For 9 crystals that contain sodium the maximum zone-centre phonon frequency without LO shift, formation energy, bulk modulus and shear modulus were computed with SevenNet-0+D3(BJ), using SevenNet 0.13.0, and the results are listed below. These calculations do not show which of the crystals can be made in practice, and some are known only on paper.

```
crystal,structure,"max. phonon at Γ, no LO shift (cm⁻¹)",formation energy (eV/atom),bulk modulus (GPa),shear modulus (GPa)
NaTi2BiO6,Fm-3m,866.8,-2.45,182.8,85.08
NaTaO2,P6_3/mmc,647.1,-2.32,173.5,80.21
NaScTi2O6,Fm-3m,930.9,-2.80,202.7,95.20
Na3AlSiSe,Ima2,379.9,-0.43,28.0,9.72
NaLiTa2O6,Pmm2,865.4,-2.70,167.2,74.63
NaTa3O8,Pmmn,976.9,-2.77,65.0,25.48
NaCeTi2O6,Fm-3m,846.2,-3.04,187.6,93.34
Na3AlGeSe,Ima2,352.5,-0.51,21.9,8.56
Cs3Na3Br2O2,Fmmm,370.9,-1.45,22.5,13.40
```

The maximum zone-centre phonon frequency without LO shift and the formation energy broadly run in opposite directions here. A higher maximum zone-centre phonon frequency without LO shift usually means a lower formation energy, though not in every case. The trend does not hold everywhere. NaTi2BiO6 has a higher maximum zone-centre phonon frequency without LO shift than NaCeTi2O6 (866.8 cm⁻¹ vs. 846.2 cm⁻¹), and still its formation energy (-2.45 eV/atom) is higher than that of NaCeTi2O6 (-3.04 eV/atom). The maximum zone-centre phonon frequency without LO shift is highest for NaTa3O8, with 976.9 cm⁻¹, and lowest for Na3AlGeSe, with 352.5 cm⁻¹. The 3 crystals that contain titanium have a mean maximum zone-centre phonon frequency without LO shift of 881.3 cm⁻¹, while the rest average 598.8 cm⁻¹.